**Calculated mean nearest-neighbour distance, elastic constant C12 and Debye temperature for crystals of three elements**

Each row is one of 11 crystals of three elements. The columns hold the mean nearest-neighbour distance, elastic constant C12 and Debye temperature. We calculated them in UPET with PET-MAD-S 1.6.

\begin{tabular}{lrrr}
\hline
crystal & mean nearest-neighbour distance (Å) & C12 (GPa) & elastic Debye temperature (K) \\
\hline
Mg3Hg2Se5 (I-4m2) & 2.61 & 28 & 194.3 \\
Pb2SeS (R-3m) & 3.02 & 30 & 194.8 \\
Al2GaSb3 (P3m1) & 2.67 & 33 & 258.3 \\
CaClF (P4/nmm) & 2.55 & 34 & 375.0 \\
Mg2TeS (P3m1) & 2.56 & 34 & 254.0 \\
ZnPbS2 (R3m) & 2.50 & 37 & 209.9 \\
Li8SnO6 (P6\_3cm) & 1.94 & 57 & 582.6 \\
AlCuRu2 (Heusler) & 2.56 & 79 & 424.8 \\
Zr4C3N (Pm-3m) & 2.34 & 84 & 689.0 \\
NaMoO3 (cubic perovskite) & 2.09 & 86 & 647.6 \\
B4PN3 (P-43m) & 1.67 & 125 & 1493.8 \\
\hline
\end{tabular}

The highest elastic constant C12 belongs to B4PN3 (125 GPa). The lowest elastic constant C12 belongs to Mg3Hg2Se5 (28 GPa). Compare the Debye temperature with the elastic constant C12. On the whole, a higher Debye temperature comes with a higher elastic constant C12. Al2GaSb3 and ZnPbS2 break the pattern. Al2GaSb3 has the higher Debye temperature, at 258.3 K against 209.9 K. Its elastic constant C12, 33 GPa, is lower than the 37 GPa of ZnPbS2.